Below are 11 crystals that contain carbon with their minimum optical phonon frequency, density and maximum zone-centre phonon frequency without LO shift, as calculated using SIESTA with optB88-vdW.

```
crystal,min. optical phonon at Γ (cm⁻¹),density (g/cm³),"max. phonon at Γ, no LO shift (cm⁻¹)"
ZrTiCN (P4/mmm),236,6.016,633.9
HfTiCN (P4/mmm),217,9.398,634.4
CdCN2 (R-3m),203,4.657,1975.3
TiMoCN (P4/mmm),185,6.932,577.5
SiSnC2 (R3m),171,5.175,782.5
TaNbC2 (P-6m2),111,10.559,672.1
CaC2 (C2/m),88,2.192,1849.6
NbSiC2 (P6_3mc),82,4.763,696.6
In2CO (P3m1),72,6.150,503.3
BaC2 (C2/m),43,3.845,1818.5
TiC2O6 (C222),-115,2.666,1211.3
```

- Maximum zone-centre phonon frequency without LO shift and density tend to move in opposite directions here, with some exceptions.
- Compare TaNbC2 with In2CO. The maximum zone-centre phonon frequency without LO shift of TaNbC2 is higher (672.1 cm⁻¹ against 503.3 cm⁻¹), yet its density (10.559 g/cm³) is higher than that of In2CO (6.150 g/cm³).
- Similar maximum zone-centre phonon frequency without LO shift does not guarantee similar density: ZrTiCN (633.9 cm⁻¹, 6.016 g/cm³) and HfTiCN (634.4 cm⁻¹, 9.398 g/cm³) are a case in point.

Negative entries in the phonon frequency table denote imaginary frequencies. Any such entry means the structure is not stable in this form.